The table lists the substitution energy, change in volume per atom and maximum gap near the Fermi level of 6 point defects in crystals that contain sulfur, calculated with PBEsol in the unnamed plane-wave code.

| crystal | crystal structure | defect | substitution energy (eV) | change in volume (%) | max. gap near the Fermi level (eV) |
|---|---|---|---|---|---|
| BaSn3S4 | Pm | In-doped, cell of 32 atoms | 0.526 | −0.2 | 0.332 |
| AlCuS2 | I-42d | Pb-doped, cell of 32 atoms | 2.950 | 3.2 | 1.159 |
| CdS | wurtzite | Ca-doped, cell of 36 atoms | −2.434 | 1.1 | 1.225 |
| InAgS2 | I-42d | Pb-doped, cell of 32 atoms | 1.309 | 1.4 | 0.281 |
| Cu2ZnSnS4 | I-4 | Lu-doped, cell of 32 atoms | −2.712 | 0.4 | 0.284 |
| KInP2S7 | C2 | Si-doped, cell of 33 atoms | −0.189 | 0.3 | 1.885 |

Comparing the change in volume per atom with the maximum gap near the Fermi level does not reveal any clear pattern here. The maximum gap near the Fermi level ranges from 0.281 eV for Pb-doped InAgS2 to 1.885 eV for Si-doped KInP2S7. The defects are neutral, and their energies are for atoms exchanged with the pure elements.